**Computed values for crystals of space group I4mm: Debye temperature, longitudinal speed of sound, mean nearest-neighbour distance and bulk modulus**

The table lists the Debye temperature, longitudinal speed of sound, mean nearest-neighbour distance and bulk modulus of 14 crystals of space group I4mm. All values were calculated with MACE-MPA-0+D3(BJ) in MACE.

| crystal | elastic Debye temperature (K) | longitudinal speed of sound (km/s) | mean nearest-neighbour distance (Å) | bulk modulus (GPa) |
|---|---|---|---|---|
| Y4Cu4Se3SO4 | 311.4 | 4.43 | 2.33 | 76 |
| Sr3HfSnO7 | 473.5 | 6.14 | 2.18 | 138 |
| Ti2SnPbO6 | 316.0 | 3.88 | 1.98 | 49 |
| Y4Cu4SeS3O4 | 335.6 | 4.70 | 2.31 | 80 |
| SrLi2TaNbO7 | 519.3 | 6.20 | 2.04 | 118 |
| Sr3HfGeO7 | 502.8 | 6.30 | 2.10 | 141 |
| Y2Sc4InN7 | 713.7 | 8.23 | 2.23 | 184 |
| BaLaGaO4 | 403.0 | 5.55 | 2.16 | 132 |
| Y2Bi3SbBr2O8 | 299.4 | 4.30 | 2.36 | 85 |
| YSc7In4N12 | 668.4 | 7.77 | 2.24 | 188 |
| Y2BiSb3Br2O8 | 349.7 | 4.81 | 2.33 | 90 |
| Sc3AlGaN5 | 807.2 | 9.08 | 2.13 | 211 |
| Ba2Ca2BiAsS | 199.3 | 3.54 | 2.96 | 36 |
| Ac4BrCl3O4 | 246.0 | 4.00 | 2.71 | 81 |

At the top of the range in longitudinal speed of sound stands Sc3AlGaN5, with 9.08 km/s. At the bottom stands Ba2Ca2BiAsS, with 3.54 km/s. A tendency is seen between Debye temperature and longitudinal speed of sound. Where the Debye temperature is higher, the longitudinal speed of sound is mostly higher too. Against this tendency, the longitudinal speed of sound of Ti2SnPbO6 (3.88 km/s) is lower than that of Y2Bi3SbBr2O8 (4.30 km/s), although Ti2SnPbO6 has a higher Debye temperature (316.0 K against 299.4 K). The crystals that contain nitrogen number 3. A mean longitudinal speed of sound of 8.36 km/s is found for them, against 4.90 km/s for the rest.